I ran rev-vdW-DF2 calculations in CP2K for 14 point defects in crystals that contain selenium, and the table gives their change in volume per atom and distance to the site's neighbours.

| crystal | crystal structure | defect | change in volume (%) | mean distance to neighbours (Å) |
|---|---|---|---|---|
| W2TeSe2S | P3m1 | 25% P | -1.57 | 2.402 |
| W4SeS7 | Pm | 14.3% P | -1.06 | 2.433 |
| NbSnSeS3 | P3m1 | W-doped, cell of 24 atoms | 0.45 | 2.510 |
| Se | P3_121 | As-doped, cell of 27 atoms | -1.40 | 2.533 |
| NbWSe4 | P-6m2 | Ta-doped, cell of 24 atoms | 0.09 | 2.593 |
| HgSe | zinc blende | In-doped, cell of 32 atoms | 0.77 | 2.670 |
| InSe | R3m | 7.14% Pd | -4.23 | 2.693 |
| HfPt3Te4Se4 | P3m1 | I-doped, cell of 36 atoms | 0.16 | 2.756 |
| TaWSe2S2 | P-6m2 | Sb-doped, cell of 24 atoms | 1.36 | 2.829 |
| HfSn4Se10 | P-3m1 | 25% Bi | 0.46 | 2.899 |
| Ge3SnSe3S | Pm | 16.7% Sb | 1.58 | 2.925 |
| W2Se3S | P3m1 | 25% Bi | 6.87 | 3.029 |
| ZrHfSe4 | P-3m1 | 12.5% Sb | 1.29 | 3.047 |
| Sn3Se4S2 | Cm | I-doped, cell of 27 atoms | 3.58 | 3.117 |

In this set, W2Se3S with 25% Bi has the largest change in volume per atom and InSe with 7.14% Pd the smallest change in volume per atom, with values of 6.87 % and -4.23 %. Where the distance to the site's neighbours is larger, the change in volume per atom is mostly larger too. The tendency does not hold for InSe with 7.14% Pd and W-doped NbSnSeS3. With 2.693 Å against 2.510 Å, InSe with 7.14% Pd has the larger distance to the site's neighbours, but its change in volume per atom, -4.23 %, is smaller than that of W-doped NbSnSeS3, 0.45 %. A pair with almost equal distance to the site's neighbours is In-doped HgSe and InSe with 7.14% Pd, at 2.670 Å and 2.693 Å. Their change in volume per atom differs clearly, at 0.77 % and -4.23 %.